Here are 9 crystals that contain lead with their mean nearest-neighbour distance and transverse speed of sound. The values were calculated with SevenNet-0, using SevenNet.

| crystal | mean nearest-neighbour distance (Å) | transverse speed of sound (km/s) |
|---|---|---|
| TlPbBr3 (Pnma) | 3.1501 | 0.855 |
| La2SnPbO2 (P4mm) | 2.6403 | 1.468 |
| SnPb2Se3 (P-3m1) | 3.0750 | 1.592 |
| SnPb3S4 (P4/mmm) | 2.9624 | 1.807 |
| Sn3PbS4 (Pm-3m) | 2.9423 | 1.895 |
| SrRu2PbO6 (Imm2) | 2.1131 | 2.129 |
| YPbPS (P4/mmm) | 2.9030 | 2.223 |
| ZrRuPb2O6 (C2/m) | 2.1382 | 2.567 |
| Sc2SnPbO6 (R3) | 2.1168 | 2.875 |

There is a tendency for a higher transverse speed of sound to go with a smaller mean nearest-neighbour distance. It is a tendency, not a strict rule. The tendency does not hold for SnPb3S4 and La2SnPbO2. Although SnPb3S4 has a higher transverse speed of sound (1.807 km/s against 1.468 km/s), its mean nearest-neighbour distance (2.9624 Å) is larger than that of La2SnPbO2 (2.6403 Å). Among the 4 crystals that contain oxygen, the transverse speed of sound averages 2.260 km/s, while the other crystals average 1.674 km/s.